For 6 crystals that contain lanthanum, the formation energy and Fermi velocity were calculated with PBE, using CP2K 2026.2. The values are given in the table below. The mean atomic mass is determined by the formula alone and does not come from the calculations.

| crystal | structure | formation energy (eV/atom) | mean Fermi velocity (×10⁵ m/s) | mean atomic mass (u) |
|---|---|---|---|---|
| LaPt2Si | R-3m | −0.971 | 6.2 | 139.3 |
| LaPd2 | P6/mmm | −0.723 | 4.3 | 117.2 |
| LaCu2Si | R-3m | −0.371 | 4.9 | 73.5 |
| La3Ga | Cu3Au type | −0.235 | 3.4 | 121.6 |
| LaMg | CsCl type | −0.141 | 3.4 | 81.6 |
| LaY | R-3m | 0.010 | 3.5 | 113.9 |

Crystals with a higher Fermi velocity mostly have a lower formation energy. An exception is found in LaY and La3Ga: LaY has the higher Fermi velocity of the two (3.5 ×10⁵ m/s against 3.4 ×10⁵ m/s), yet its formation energy is higher than that of La3Ga (0.010 eV/atom against −0.235 eV/atom). The formation energy ranges from −0.971 eV/atom for LaPt2Si to 0.010 eV/atom for LaY.